# Table of shear modulus, bulk modulus, longitudinal speed of sound and maximum zone-centre phonon frequency without LO shift for crystals that contain antimony

We computed the shear modulus, bulk modulus, longitudinal speed of sound and maximum zone-centre phonon frequency without LO shift of 6 crystals that contain antimony with CHGNet 0.3.0 in the chgnet package. The values are listed below.

| crystal | shear modulus (GPa) | bulk modulus (GPa) | longitudinal speed of sound (km/s) | max. phonon at Γ, no LO shift (cm⁻¹) |
|---|---|---|---|---|
| Li2NbSbO6 (R-3) | 70.3 | 129 | 6.733 | 808 |
| Ta3SbN4O4 (Cm) | 46.2 | 175 | 5.513 | 866 |
| NbIn2SbO8 (P2) | 43.9 | 128 | 5.457 | 690 |
| Fe3SbO7 (R3m) | 23.2 | 87 | 5.103 | 712 |
| Ni3Sb (Cu3Au type) | 37.9 | 196 | 5.074 | 178 |
| Hf2AgSbO6 (R3) | 29.3 | 89 | 4.145 | 651 |

At the two ends of the range in maximum zone-centre phonon frequency without LO shift are Ta3SbN4O4, with 866 cm⁻¹, and Ni3Sb, with 178 cm⁻¹. Looking down the table, one sees that the maximum zone-centre phonon frequency without LO shift mostly follows the longitudinal speed of sound: crystals with a higher longitudinal speed of sound usually have a higher maximum zone-centre phonon frequency without LO shift. The trend does not hold for Li2NbSbO6 and Ta3SbN4O4. Although Li2NbSbO6 has the higher longitudinal speed of sound of the two (6.733 km/s against 5.513 km/s), its maximum zone-centre phonon frequency without LO shift is lower than that of Ta3SbN4O4 (808 cm⁻¹ against 866 cm⁻¹). Although the longitudinal speed of sound of Fe3SbO7 (5.103 km/s) is close to that of Ni3Sb (5.074 km/s), the two differ clearly in maximum zone-centre phonon frequency without LO shift, with 712 cm⁻¹ and 178 cm⁻¹.